Comparing mean nearest-neighbour distance and formation energy across crystals that contain molybdenum

For 9 crystals that contain molybdenum, we worked out the mean nearest-neighbour distance and formation energy. The method was r2SCAN, and the program was VASP. The table shows the values.

```
crystal     structure  mean nearest-neighbour distance (Å)  formation energy (eV/atom)
MoP         rock salt                               2.4695                      0.0079
MoAsP              Cm                               2.4565                     -0.3731
TiMo3N2          Imm2                               2.0924                     -0.6889
In3WMo2O12       C2/m                               1.9814                     -2.0165
Mo3C             Pnma                               2.1796                      0.0228
HfMoN           I-4m2                               2.1644                     -0.8886
WMoO6            Cmm2                               1.7739                     -2.2052
Ru2MoSi6       I4/mmm                               2.4943                     -0.2857
Nb3MoCN3         Pmm2                               2.1602                     -0.8527
```

In the table, the mean nearest-neighbour distance ranges from 1.7739 Å for WMoO6 to 2.4943 Å for Ru2MoSi6. So Ru2MoSi6 has the largest mean nearest-neighbour distance and WMoO6 the smallest mean nearest-neighbour distance. The formation energy and the mean nearest-neighbour distance tend to rise together. A crystal with a higher formation energy usually has a larger mean nearest-neighbour distance too. Compare TiMo3N2 with HfMoN. The formation energy is higher for TiMo3N2 (-0.6889 eV/atom) than for HfMoN (-0.8886 eV/atom). But the mean nearest-neighbour distance of TiMo3N2 (2.0924 Å) is smaller than that of HfMoN (2.1644 Å).